We ran PBEsol calculations in VASP 6.6.1 on 8 point defects in crystals that contain tantalum and collected their outward shift of the neighbours, defect formation energy, maximum shift of a host atom and density of states near the Fermi level in the table below.

```
crystal   crystal structure                                                    defect  mean outward shift of neighbours (Å)  defect formation energy (eV)  max. shift of a host atom (Å)  DOS within 0.4 eV of the Fermi level (states/eV per atom)
TiTaWN3                 P-6                       Ti-on-Ta antisite, cell of 36 atoms                                   0.0                        -0.899                            0.0                                                      0.127
Ta2NbN3                 P-6                Ta vacancy (6-fold site), cell of 35 atoms                                   0.1                         4.410                            0.1                                                      0.201
TaNb3N4                Pmm2                       Nb-on-Ta antisite, cell of 32 atoms                                   0.0                        -0.171                            0.0                                                      0.205
TaWMo2N4               P3m1                        Mo-on-W antisite, cell of 32 atoms                                   0.0                        -0.531                            0.0                                                      0.320
Ta2AsP                 Imm2       Ta vacancy (next to 4 As and 2 P), cell of 35 atoms                                  -0.1                         3.727                            0.1                                                      0.362
Ta2WMoP4                 Cm  P vacancy (next to 1 Mo, 2 Ta and 3 W), cell of 23 atoms                                   0.0                         3.752                            0.1                                                      0.484
TaMo3                  R-3m                              Ta vacancy, cell of 31 atoms                                  -0.1                         4.064                            0.1                                                      0.658
Ta3Ni2Si              Fd-3m                              Ta vacancy, cell of 23 atoms                                   0.0                         2.676                            0.1                                                      0.873
```

No crystal in the table has a defect formation energy above that of the Ta vacancy in Ta2NbN3 (4.410 eV) or below that of the Ti-on-Ta antisite in TiTaWN3 (-0.899 eV). Where the defect formation energy is higher, the maximum shift of a host atom is usually larger too. The 4 crystals that contain nitrogen have a mean defect formation energy of 0.702 eV. The others average 3.555 eV. All defects here are neutral. Their energies refer to atoms exchanged with the pure elements.